In the table, calculated values of the layer spacing and mean nearest-neighbour distance are given for 10 sheets that contain tantalum. The calculations were performed with VASP at the PBE+D3(BJ) level.

| crystal | form | layer spacing (Å) | mean nearest-neighbour distance (Å) |
|---|---|---|---|
| TaTe2 | 4 layers | 6.6517 | 2.7875 |
| TaMoAs2I2 | 2 layers | 6.3743 | 2.6328 |
| TaTeS | turned 180°, S over S | 6.3439 | 2.5775 |
| LiTa2S4 | 2 layers | 12.1652 | 2.4684 |
| TaS2 | parallel, S over Ta | 5.9695 | 2.4677 |
| TaNbS4 | 2 layers | 5.9563 | 2.4622 |
| Ta2PdSe3S3 | 2 layers | 5.9608 | 2.4478 |
| TaWS4 | 2 layers | 6.0128 | 2.4241 |
| TaReS4 | 3 layers | 6.0490 | 2.4025 |
| TaNbS2O2 | 2 layers | 5.7238 | 2.1863 |

The mean nearest-neighbour distance and the layer spacing are found to rise together in most cases. Not every pair fits. For TaNbS4 the mean nearest-neighbour distance is 2.4622 Å and the layer spacing is 5.9563 Å. For TaReS4 they are 2.4025 Å and 6.0490 Å. The layer spacing of TaNbS4 is smaller, although its mean nearest-neighbour distance is larger. For TaMoAs2I2 relative to LiTa2S4, too, the tendency is not observed. With 2.6328 Å against 2.4684 Å, the mean nearest-neighbour distance of TaMoAs2I2 is larger, whereas its layer spacing of 6.3743 Å is smaller than the value of 12.1652 Å found for LiTa2S4. The largest layer spacing in the table is found for LiTa2S4 (12.1652 Å), and the smallest for TaNbS2O2 (5.7238 Å).